## Calculated ionisation energy, mean nearest-neighbour distance and band gap for films that contain gallium

For 12 films that contain gallium, the table gives the ionisation energy, mean nearest-neighbour distance and band gap as calculated with r2SCAN in VASP.

\begin{tabular}{lrrrrr}
\hline
crystal & crystal structure & film & ionisation energy (eV) & mean nearest-neighbour distance (Å) & band gap (eV) \\
\hline
GaIn2Sb2As(11-20) & P3m1 & 6.6 Å & 4.9 & 2.6498 & 0.475 \\
GaIn3Sb2As2(010) & Cm & 6.6 Å & 5.0 & 2.6011 & 0.540 \\
Ga2InSbAs2(11-20) & P3m1 & 6.4 Å & 5.1 & 2.5277 & 0.553 \\
GaIn4As5(100) & I-4 & 19.0 Å & 4.8 & 2.5811 & 0.959 \\
Ga6SbAs5(10-10) & P31m & 18.2 Å & 5.0 & 2.4557 & 1.065 \\
GaCuTe2(110) & I-42d & 4.2 Å & 5.1 & 2.5330 & 1.475 \\
AlGa4Sb2As3(11-20) & R3m & 4.1 Å & 5.4 & 2.4618 & 1.697 \\
GaCuS2(110) & I-42d & 9.4 Å & 5.5 & 2.2441 & 1.763 \\
Ga5P4N(100) & Imm2 & 7.4 Å & 5.7 & 2.1627 & 1.807 \\
GaIn3P4(010) & Cm & 8.1 Å & 5.6 & 2.4332 & 1.956 \\
Al2GaB3N6(10-10) & P31m & 4.3 Å & 5.2 & 1.5750 & 2.382 \\
ScGaO3(001) & Pnma & 10.0 Å & 6.6 & 1.9752 & 3.417 \\
\hline
\end{tabular}

On the whole, the band gap is smaller where the mean nearest-neighbour distance is larger. One exception is GaIn4As5(100) compared with Ga2InSbAs2(11-20): a larger mean nearest-neighbour distance (2.5811 Å against 2.5277 Å), but a larger band gap (0.959 eV against 0.553 eV). Of the crystals, 6 contain arsenic. Their mean band gap is 0.881 eV, against 2.133 eV for the others. ScGaO3(001) has the largest band gap in the table, 3.417 eV, and GaIn2Sb2As(11-20) the smallest band gap, 0.475 eV.